Here are 11 point defects in crystals that contain indium together with their change in volume per atom and distance to the site's neighbours. These values are calculated, not measured: the method is r2SCAN+rVV10, and the program is the unnamed code.

| crystal | crystal structure | defect | change in volume (%) | mean distance to neighbours (Å) |
|---|---|---|---|---|
| InO | I4/mmm | 10% Pb | 3.558 | 2.30 |
| In2Si2O7 | Fd-3m | Zn-doped, cell of 44 atoms | -0.758 | 1.92 |
| Ga3InAs4 | Amm2 | Hg-doped, cell of 32 atoms | -0.257 | 2.57 |
| InN | zinc blende | 6.25% Zr | 0.455 | 2.08 |
| InSe | P-6m2 | Zn-doped, cell of 32 atoms | -2.027 | 2.51 |
| Mg2AlIn | P2/m | Si-doped, cell of 32 atoms | -0.411 | 3.09 |
| In2SiGeO7 | Cm | Sb-doped, cell of 44 atoms | 2.243 | 1.91 |
| Ga3In3SbAs5 | P3m1 | Te-doped, cell of 48 atoms | 1.714 | 2.79 |
| AgInTe2 | I-42d | Pb-doped, cell of 32 atoms | 1.247 | 2.99 |
| In3Sb2As | Imm2 | Se-doped, cell of 30 atoms | 1.121 | 2.77 |
| Ba2In2O5 | Ima2 | Cd-doped, cell of 36 atoms | 0.322 | 2.27 |

Of all the crystals listed, Si-doped Mg2AlIn has the largest distance to the site's neighbours, 3.09 Å, while Sb-doped In2SiGeO7 has the smallest, 1.91 Å. In this set of crystals, knowing the distance to the site's neighbours tells us little about the change in volume per atom.